Band gaps for a set of crystals of space group I-42d that contain arsenic

Given below are band gaps of 17 crystals of space group I-42d that contain arsenic, as calculated with HSE06 using VASP 6.6.1. Structures were relaxed beforehand with r2SCAN, not with the method used here. No calculation was needed for the mean atomic mass, which follows directly from the formula.

| crystal | mean atomic mass (u) | band gap (eV) |
|---|---|---|
| In2BiAs | 128 | 0.000 |
| In2SbAs | 107 | 0.245 |
| SiPbAs2 | 96 | 0.280 |
| CdSnAs2 | 95 | 0.226 |
| In2AsP | 84 | 0.865 |
| GaInAs2 | 84 | 0.813 |
| SiSnAs2 | 74 | 0.000 |
| AlInAs2 | 73 | 1.579 |
| CdSiAs2 | 73 | 1.444 |
| ZnGeAs2 | 72 | 1.047 |
| BeSnAs2 | 69 | 1.363 |
| MgGeAs2 | 62 | 1.524 |
| GaAlAs2 | 62 | 2.106 |
| ZnSiAs2 | 61 | 1.799 |
| MgSiAs2 | 51 | 1.842 |
| CuAsN2 | 42 | 1.349 |
| BSi2As | 35 | 0.659 |

A tendency is seen: as the band gap rises, the mean atomic mass mostly falls. Compare AlInAs2 (band gap 1.579 eV, mean atomic mass 73 u) with BSi2As (band gap 0.659 eV, mean atomic mass 35 u). AlInAs2 has the larger band gap, yet the higher mean atomic mass.